## Computed outward shift of the neighbours, maximum shift of a host atom and defect formation energy of boron vacancies

All values in the following table come from MACE-MPA-0 calculations in MACE 0.3.16 and give the outward shift of the neighbours, maximum shift of a host atom and defect formation energy of 7 boron vacancies.

\begin{tabular}{lrrrrr}
\hline
crystal & crystal structure & defect & mean outward shift of neighbours (Å) & max. shift of a host atom (Å) & defect formation energy (eV) \\
\hline
BaTiB2O6 & R-3 & B vacancy, cell of 29 atoms & 0.07 & 0.315 & 9.23 \\
TiFeB2 & Pmn2\_1 & B vacancy (9-fold site), cell of 31 atoms & 0.03 & 0.091 & 2.12 \\
Re3WB8 & Imm2 & B vacancy (site 4 of 4), cell of 23 atoms & 0.01 & 0.051 & 2.36 \\
InBO3 & R-3c & B vacancy, cell of 39 atoms & -0.02 & 0.048 & 10.05 \\
BPO4 & I-4 & B vacancy, cell of 29 atoms & 0.03 & 0.230 & 11.05 \\
B6PN5 & P31m & B vacancy (next to 3 N), cell of 35 atoms & 0.22 & 0.349 & 1.73 \\
HfB2 & P6/mmm & B vacancy, cell of 23 atoms & 0.06 & 0.061 & 1.10 \\
\hline
\end{tabular}

The outward shift of the neighbours ranges from -0.02 Å for the B vacancy in InBO3 up to 0.22 Å for the B vacancy in B6PN5. There is a general tendency for the outward shift of the neighbours to be larger in crystals whose maximum shift of a host atom is larger, with some exceptions. One exception to this is the B vacancy in BPO4, which has a larger maximum shift of a host atom than the B vacancy in HfB2 (0.230 Å against 0.061 Å), yet its outward shift of the neighbours of 0.03 Å is smaller than the 0.06 Å of the B vacancy in HfB2.